For this report I calculated the maximum zone-centre phonon frequency without LO shift, Debye temperature, minimum optical phonon frequency and formation energy of 13 crystals that contain niobium with MACE-MPA-0, using MACE 0.3.16, and the results are collected in the table.

| crystal | structure | max. phonon at Γ, no LO shift (cm⁻¹) | elastic Debye temperature (K) | min. optical phonon at Γ (cm⁻¹) | formation energy (eV/atom) |
|---|---|---|---|---|---|
| Ba2NbAsO6 | P4/mmm | 608 | 434 | −410.49 | −2.51 |
| LaNbSn2O6 | C2/m | 716 | 334 | −84.80 | −2.34 |
| Li2NbSbO6 | R-3 | 802 | 640 | 139.97 | −2.22 |
| Hf2TiNbS8 | Cmm2 | 373 | 303 | 54.15 | −1.22 |
| HfTaNb5N7 | Cm | 587 | 440 | 62.07 | −1.10 |
| TaNbN2 | Amm2 | 631 | 586 | 96.32 | −1.09 |
| Nb6As5P | P-62m | 274 | 472 | 113.74 | −0.73 |
| TiTaNbIr9 | P4mm | 227 | 435 | 81.56 | −0.67 |
| NbMo2Si6 | C222 | 408 | 711 | 163.11 | −0.51 |
| NbW3Si8 | Cmmm | 410 | 623 | 113.08 | −0.40 |
| TaNbMoC3 | I4mm | 600 | 635 | 107.55 | −0.38 |
| Nb3Co2Cu | P4/mmm | 196 | 312 | 70.72 | −0.03 |
| NbWSiC | P4/mmm | 490 | 402 | −249.58 | 0.38 |

Of all the crystals in the table, NbMo2Si6 has the highest Debye temperature (711 K) and Hf2TiNbS8 the lowest (303 K). There is a rough trend in the table. The crystals with a higher Debye temperature usually also have a higher minimum optical phonon frequency. An example that breaks the pattern is Ba2NbAsO6 compared with Hf2TiNbS8. Its Debye temperature (434 K) is higher than that of Hf2TiNbS8 (303 K), and still its minimum optical phonon frequency (−410.49 cm⁻¹) is lower than the 54.15 cm⁻¹ of Hf2TiNbS8. Although the Debye temperature of Ba2NbAsO6 (434 K) hardly differs from that of HfTaNb5N7 (440 K), the minimum optical phonon frequency is −410.49 cm⁻¹ in one case and 62.07 cm⁻¹ in the other. For the 3 crystals that contain silicon, I got a mean Debye temperature of 579 K, compared with 459 K for all other crystals in the table.

Some frequencies in the table are negative. These are imaginary frequencies, and they show that the structure is not stable as it is. Not all of these crystals are necessarily possible to make, and calculations like mine cannot show which are. Some exist only on paper.